Calculations with LDA in GPAW 26.7.0 gave the elastic constant C33 and bulk modulus of 11 crystals of two elements, which are listed here.

| crystal | structure | C33 (GPa) | bulk modulus (GPa) |
|---|---|---|---|
| CuIr | WC type | 426 | 285.5 |
| NbW2 | I4/mmm | 471 | 284.9 |
| HfIr | P4/mmm | 357 | 237.7 |
| LaGa2 | P6/mmm | 107 | 77.9 |
| VPd | P4/mmm | 383 | 239.4 |
| YB2 | P6/mmm | 369 | 182.3 |
| NbIr | P4/mmm | 479 | 294.9 |
| CuIr | P4/mmm | 289 | 279.3 |
| LuB2 | P6/mmm | 384 | 200.4 |
| NbW3 | P4/mmm | 510 | 299.4 |
| WAs | I4_1md | 277 | 224.2 |

Of the crystals listed, NbW3 has the highest bulk modulus (299.4 GPa) and LaGa2 the lowest bulk modulus (77.9 GPa). In most cases, a higher bulk modulus goes with a higher elastic constant C33. CuIr (P4/mmm) and LuB2 run against this tendency: CuIr (P4/mmm) has the higher bulk modulus (279.3 GPa against 200.4 GPa), yet its elastic constant C33 is lower (289 GPa against 384 GPa). The tendency also fails for WAs relative to YB2. With a higher bulk modulus of 224.2 GPa compared with 182.3 GPa, WAs nevertheless shows a lower elastic constant C33, 277 GPa against 369 GPa. Crystals that contain niobium, 3 in number, average a bulk modulus of 293.1 GPa. The rest average 215.8 GPa.